## Table of computed gap between filled and empty levels and maximum atomic spin moment for point defects in crystals that contain chlorine

The table below lists the gap between filled and empty levels and maximum atomic spin moment of 6 point defects in crystals that contain chlorine. All values were calculated with HSE06@PBE in GPAW 26.7.0. Prior to these calculations, the structures were relaxed with LDA.

| crystal | crystal structure | defect | gap between filled and empty levels (eV) | max. spin moment of an atom (μB) |
|---|---|---|---|---|
| CsICl2 | R-3m | Cl interstitial, cell of 33 atoms | 1.34 | 0.19 |
| CaLi6Cl8 | Fm-3m | Pb-doped, cell of 30 atoms | 1.34 | 0.19 |
| CsCl | Cmmm | Cl vacancy, −3% biaxial strain in the (110) plane, cell of 31 atoms | 0.88 | 0.01 |
| Cs2SnCl6 | Fm-3m | Sn vacancy, cell of 35 atoms | 2.26 | 0.39 |
| BaCaCl2F2 | P4mm | Se-doped, cell of 24 atoms | 1.67 | 0.31 |
| CaClF | P4/nmm | Cl vacancy, +0.75% biaxial strain in the (001) plane, cell of 23 atoms | 1.07 | 0.02 |

Of all the entries, the Sn vacancy in Cs2SnCl6 shows the largest maximum atomic spin moment (0.39 μB), while the Cl vacancy in CsCl shows the smallest maximum atomic spin moment (0.01 μB).